For 18 films that contain sulfur, PBEsol calculations in VASP 6.6.1 yield the minimum direct gap, ionisation energy and surface energy shown in the table.

```
crystal            crystal structure    film  minimum direct gap (eV)  ionisation energy (eV)  surface energy (J/m²)
MgZn3S4(11-20)                  P3m1   9.6 Å                      2.7                   6.135                   0.48
GaCuSO(11-20)                   P3m1   3.5 Å                      1.8                   5.489                   0.03
MgCd2S3(010)                    Imm2   6.1 Å                      2.2                   6.154                   0.48
Mg3Se2S(10-10)                 P-3m1   9.8 Å                      0.6                   4.283                   1.11
VGaS4(110)                      Cmcm   5.6 Å                      0.9                   4.685                   0.78
Mg2TeS(11-20)                   P3m1   8.6 Å                      2.5                   5.811                   0.35
ZnBeS2(11-20)                    R3m   9.0 Å                      3.0                   6.176                   0.52
Zn2CdSeS2(11-20)                P3m1   5.9 Å                      2.0                   5.871                   0.39
ZrSO(001)                      P2_13   5.7 Å                      2.4                   5.480                   1.30
Zn3Hg2S5(11-20)                  R3m   7.8 Å                      1.5                   5.890                   0.29
Al2CS(11-20)                     R3m   3.4 Å                      1.8                   4.844                   0.78
Mg5TeS4(11-20)                  R-3m   7.5 Å                      1.1                   4.678                   0.74
Zn3Se2S(100)                  Cmc2_1   5.9 Å                      2.5                   6.090                   0.42
CdPbS2(11-20)                   R-3m   8.0 Å                      1.7                   4.887                   0.42
Sn2SeS3(110)                    Imm2  10.5 Å                      0.7                   5.865                   0.35
CuAgS(010)                      Pnma   5.9 Å                      1.7                   5.369                   0.35
Pb2SeS(11-20)                   R-3m   8.5 Å                      1.2                   4.670                   0.36
Zn2Cd2SeS3(11-20)                R3m   8.0 Å                      1.8                   5.909                   0.39
```

At 3.0 eV, the minimum direct gap of ZnBeS2(11-20) is the largest in the set. Mg3Se2S(10-10) has the smallest, 0.6 eV. The ionisation energy and the minimum direct gap mostly increase together across the table. Sn2SeS3(110) and Al2CS(11-20) go the other way. Sn2SeS3(110) has the higher ionisation energy, 5.865 eV against 4.844 eV, and still its minimum direct gap is smaller, 0.7 eV against 1.8 eV. The tendency also fails for Zn3Hg2S5(11-20) relative to ZrSO(001). The ionisation energy of Zn3Hg2S5(11-20) is higher, at 5.890 eV against 5.480 eV, but its minimum direct gap is smaller, at 1.5 eV against 2.4 eV. Mg2TeS(11-20) and Sn2SeS3(110) have nearly the same ionisation energy, 5.811 eV and 5.865 eV, but clearly different minimum direct gaps, 2.5 eV and 0.7 eV. The 6 crystals that contain zinc have a mean minimum direct gap of 2.2 eV, the others 1.6 eV.